Here you'll find 20 point defects in crystals that contain nickel. For each, the change in volume per atom and distance to the site's neighbours were calculated with MACE-MPA-0 in MACE.

| crystal | crystal structure | defect | change in volume (%) | mean distance to neighbours (Å) |
|---|---|---|---|---|
| NiCO3 | R-3c | 16.7% N | 3.3 | 1.317 |
| Ni3TeO6 | R3 | V-doped, cell of 40 atoms | -2.1 | 1.922 |
| CrNiAs | P-62m | P-doped, cell of 27 atoms | -1.6 | 2.361 |
| CoNi4Si10 | Immm | 12.5% Cu | 1.1 | 2.409 |
| HfNi5 | F-43m | Pt-doped, cell of 24 atoms | 2.0 | 2.462 |
| SrNi2Ge | P6_3/mmc | Cu-doped, cell of 32 atoms | 0.1 | 2.484 |
| NbNiSi | half-Heusler | Mn-doped, cell of 24 atoms | -0.5 | 2.485 |
| NiPtSi2 | Pmc2_1 | Cu-doped, cell of 32 atoms | 0.6 | 2.565 |
| MnFe2Ni9 | Cmmm | Pt-doped, cell of 24 atoms | 2.2 | 2.579 |
| Al3CoNiCu | Amm2 | Pt-doped, cell of 24 atoms | 2.0 | 2.588 |
| CaHfNi10 | P6/mmm | 10% Cd | 6.2 | 2.591 |
| Fe2CoNi | Pmmm | 25% Pt | 3.2 | 2.600 |
| Fe3Ni5PdPt3 | Pmmm | 10% Cu | 0.4 | 2.607 |
| Co2NiMo2 | I4/mmm | Zn-doped, cell of 25 atoms | 1.0 | 2.612 |
| Co2Ni2SiGe | Pm | 12.5% Pt | 2.4 | 2.632 |
| FeNi6Pt | P4/mmm | 16.7% Au | 8.3 | 2.696 |
| FeCoNiPt | Pmmm | Ag-doped, cell of 32 atoms | 1.5 | 2.698 |
| Ni3W2Si | P6_3/mmc | 8.33% Nb | 0.5 | 2.809 |
| YNiBi | half-Heusler | Pb-doped, cell of 24 atoms | 0.4 | 2.818 |
| Al4NiPtIrRu | Pmmm | Ag-doped, cell of 32 atoms | 0.5 | 2.823 |

The largest change in volume per atom in the table belongs to FeNi6Pt with 16.7% Au, at 8.3 %, and the smallest change in volume per atom belongs to V-doped Ni3TeO6, at -2.1 %. For this set, the distance to the site's neighbours and the change in volume per atom look largely unrelated. Cu-doped NiPtSi2 and CaHfNi10 with 10% Cd have nearly the same distance to the site's neighbours (2.565 Å and 2.591 Å), but clearly different values of change in volume per atom: 0.6 % and 6.2 %.